This entry collects effective electron mass and band gap for 10 crystals that contain aluminium. The values come from r2SCAN calculations carried out in VASP 6.6.1. No calculation is needed for the mean atomic mass, which is determined by the formula. These calculations say nothing about whether every crystal listed can be made, and some of them exist only on paper.

<table>
<tr><th>crystal</th><th>electron mass (mₑ)</th><th>mean atomic mass (u)</th><th>band gap (eV)</th></tr>
<tr><td>AlInPO5 (P1)</td><td>1.098</td><td>31.60</td><td>3.54</td></tr>
<tr><td>AlCuSe2 (I-42d)</td><td>0.153</td><td>62.12</td><td>1.52</td></tr>
<tr><td>AlGa5N6 (R3)</td><td>0.208</td><td>38.30</td><td>2.71</td></tr>
<tr><td>Al4GaP4N (Imm2)</td><td>0.243</td><td>31.56</td><td>0.92</td></tr>
<tr><td>AlIn2Sb3 (Imm2)</td><td>0.041</td><td>103.65</td><td>0.62</td></tr>
<tr><td>AlIn7N8 (Cm)</td><td>0.061</td><td>58.92</td><td>0.47</td></tr>
<tr><td>YSc2AlN4 (R3m)</td><td>0.294</td><td>32.73</td><td>0.59</td></tr>
<tr><td>AlI3O9 (P6_3)</td><td>0.828</td><td>42.44</td><td>3.96</td></tr>
<tr><td>Al3InSb2As2 (Cmm2)</td><td>0.130</td><td>73.64</td><td>0.88</td></tr>
<tr><td>Mg4ScAlO7 (P6_3/mmc)</td><td>0.463</td><td>21.63</td><td>4.22</td></tr>
</table>

On the whole, the effective electron mass tends to be smaller where the mean atomic mass is higher. The tendency does not hold for AlI3O9 and Al4GaP4N. Although AlI3O9 has a higher mean atomic mass (42.44 u, against 31.56 u for Al4GaP4N), its effective electron mass of 0.828 mₑ is larger than the 0.243 mₑ of Al4GaP4N. Of the crystals listed, AlInPO5 has the largest effective electron mass (1.098 mₑ) and AlIn2Sb3 the smallest (0.041 mₑ).